# Calculated band gaps of crystals of space group P3m1

We calculate the band gaps of 6 crystals of space group P3m1. We use HSEsol and run the calculations in VASP 6.6.1. The table below shows the results. Before these calculations we relax all structures with HSE06. The column of mean atomic mass needs no calculation. The formula determines it.

```
crystal    mean atomic mass (u)  band gap (eV)
Mg2HgAs2                   79.8          0.388
MgSnPbSe3                  97.9          0.478
Mg2ZnAs2                   52.8          1.028
B2SbAs                     54.6          1.142
Mg2ZnCdO4                  36.3          2.165
GeSiC2                     31.2          2.509
```

- The band gap ranges from 0.388 eV for Mg2HgAs2 to 2.509 eV for GeSiC2.
- The mean atomic mass and the band gap tend to move in opposite directions. A higher mean atomic mass usually goes with a smaller band gap.
- An exception is MgSnPbSe3 against Mg2HgAs2: MgSnPbSe3 has the higher mean atomic mass of the two (97.9 u against 79.8 u), yet its band gap of 0.478 eV is larger than that of Mg2HgAs2 (0.388 eV).
- Group the crystals. Those that contain arsenic (3 of them) average 0.853 eV in band gap. The remaining ones average 1.717 eV.